Calculated maximum gap near the Fermi level and defect formation energy of point defects in crystals that contain hydrogen

The table lists the maximum gap near the Fermi level and defect formation energy of 11 point defects in crystals that contain hydrogen. All values were calculated with r2SCAN in VASP.

| crystal | crystal structure | defect | max. gap near the Fermi level (eV) | defect formation energy (eV) |
|---|---|---|---|---|
| CaH2 | Pnma | F interstitial, cell of 25 atoms | 1.94 | -3.390 |
| RbGaSbH | P3m1 | Ne interstitial, cell of 37 atoms | 1.04 | 0.615 |
| CsKHCl | P4mm | H vacancy, cell of 31 atoms | 2.19 | 0.818 |
| CaGaGeH | P3m1 | H interstitial, cell of 37 atoms | 0.51 | 1.333 |
| MgH2 | Pbcn | Mg vacancy, cell of 23 atoms | 3.49 | 2.144 |
| KH2N | P2_1/m | H vacancy, cell of 31 atoms | 1.43 | 2.226 |
| NaH2N | Fddd | H vacancy, cell of 31 atoms | 1.49 | 2.255 |
| RbH | rock salt | Rb vacancy, cell of 31 atoms | 3.36 | 2.724 |
| Sr2H3I | P-3m1 | I vacancy, cell of 23 atoms | 0.39 | 4.004 |
| PbHBrO | Pnma | Pb-on-Br antisite, cell of 32 atoms | 1.36 | 4.328 |
| Sr2FeH6 | Fm-3m | Fe vacancy, cell of 35 atoms | 1.14 | 4.569 |

The defect formation energy ranges from -3.390 eV for the F interstitial in CaH2 to 4.569 eV for the Fe vacancy in Sr2FeH6. No clear trend links the defect formation energy to the maximum gap near the Fermi level in these crystals. The defects considered are neutral. Energies use the pure elements as the source and sink of atoms.